For 8 films with (001) faces, the table gives the surface energy and work function as calculated with r2SCAN in VASP.

| crystal | crystal structure | film | surface energy (J/m²) | work function (eV) |
|---|---|---|---|---|
| LaC2(001) | I4/mmm | 16.3 Å | 0.92 | 3.9 |
| Yb(001) | fcc | 16.1 Å | 0.50 | 2.6 |
| AlPt(001) | P2_13 | 4.9 Å | 1.52 | 4.8 |
| RhSn(001) | P2_13 | 7.7 Å | 1.07 | 4.5 |
| WMo2Si6(001) | C222 | 19.7 Å | 2.05 | 4.1 |
| PtSi(001) | Pnma | 5.9 Å | 1.58 | 4.8 |
| SrSi2(001) | P4_332 | 9.7 Å | 0.94 | 3.6 |
| Pt(001) | fcc | 5.9 Å | 2.06 | 5.8 |

Crystals with a larger work function tend to have a higher surface energy as well, though not without exception. AlPt(001) and WMo2Si6(001) go against this tendency: AlPt(001) has the larger work function of the two (4.8 eV against 4.1 eV), yet its surface energy, 1.52 J/m², is lower than that of WMo2Si6(001), 2.05 J/m². The mean work function is 5.1 eV for the 3 crystals that contain platinum and 3.7 eV for the others. The work function ranges from 2.6 eV for Yb(001) to 5.8 eV for Pt(001).